Crystals that contain oxygen, minimum direct gaps from calculation

For 15 crystals that contain oxygen, the minimum direct gaps given below were calculated with revTPSS using VASP 6.6.1. Structures had previously been relaxed with PBEsol. Mean atomic masses derive from the formulas, not from the calculations.

```
crystal             minimum direct gap (eV)  mean atomic mass (u)
Li8SiO6 (P6_3cm)                      4.683                 11.97
Li2NbVO6 (R-3)                        1.364                 25.37
YScAl2O6 (R3)                         4.934                 28.38
SrCaTi2O6 (P4/mmm)                    2.276                 31.94
Li2NbBiO6 (R3)                        1.816                 41.18
CaSb2O6 (P-31m)                       3.382                 42.18
TaAlO4 (Pbcn)                         3.496                 45.32
NaLaTaAlO6 (F-43m)                    3.418                 46.58
Sr2TiPbO6 (Fm-3m)                     2.201                 52.63
SrPb2P2O8 (R-3m)                      4.135                 53.23
ZrHfO4 (Pmmn)                         4.349                 55.62
Ba2ZrSnO6 (Fm-3m)                     4.503                 58.06
ZrHfSn2O6 (P4/mmm)                    1.685                 60.31
NbAlPb2O6 (P4/mmm)                    0.777                 63.03
SrHf2SnO6 (Pmm2)                      3.048                 65.93
```

Minimum direct gap and mean atomic mass are not clearly related in these crystals. The minimum direct gap averages 1.319 eV among the 3 crystals that contain niobium and 3.509 eV among the rest.